**Computed data for crystals that contain mercury: effective electron mass and refractive index**

We calculated the effective electron mass and refractive index of 8 crystals that contain mercury with r2SCAN in the unnamed plane-wave code. The table collects the results.

```
crystal              electron mass (mₑ)  long-wavelength refractive index
Ca2MgHg3O6 (C2/m)                   0.6                              2.05
Mg2ZnHgS4 (I-42m)                   0.2                              2.25
Be2CdHgS4 (P3m1)                    0.2                              2.43
Mg2ZnHgTeS3 (Cm)                    0.2                              2.39
MgCd2HgS4 (I-42m)                   0.2                              2.34
Mg2ZnHgTe2S2 (Fmm2)                 0.2                              2.51
Mg2ZnHgTe3S (Cm)                    0.2                              2.60
Mg2ZnHgTe4 (I-42m)                  0.1                              2.66
```

A higher refractive index mostly goes with a smaller effective electron mass.